We calculated the substitution energy and density of states near the Fermi level of 8 point defects in crystals that contain gold using PBEsol as implemented in the unnamed code, and the results are collected in the following table.

```
crystal      crystal structure                                                                defect  substitution energy (eV)  DOS within 0.4 eV of the Fermi level (states/eV per atom)
Ta3Au                    Pm-3n                                            Pt-doped, cell of 32 atoms                      -1.4                                                        1.1
ThAu                      Cmcm                                            Hf-doped, cell of 24 atoms                       0.6                                                        1.0
Hf2Au                   I4/mmm  Zr-doped, −0.75% biaxial strain in the (001) plane, cell of 27 atoms                       0.0                                                        0.5
La2AuPt3Si4                 C2                                            Al-doped, cell of 30 atoms                      -0.1                                                        0.4
RbIn2Au4                I4/mcm                                            Sr-doped, cell of 28 atoms                      -1.2                                                        0.3
K2AuBr4                 P4/mmm                                            Rb-doped, cell of 28 atoms                       0.0                                                        0.3
Au5Sn                      R32                                            Be-doped, cell of 24 atoms                       0.4                                                        0.3
Ag6Au7                    R-3m                                            Cd-doped, cell of 52 atoms                      -0.4                                                        0.3
```

The highest substitution energy in the table is found for Hf-doped ThAu, at 0.6 eV, and the lowest for Pt-doped Ta3Au, at -1.4 eV. In this set of crystals, knowing the density of states near the Fermi level gives little indication of the substitution energy. We treat the defects as neutral and give their energies for the exchange of atoms with the pure elements.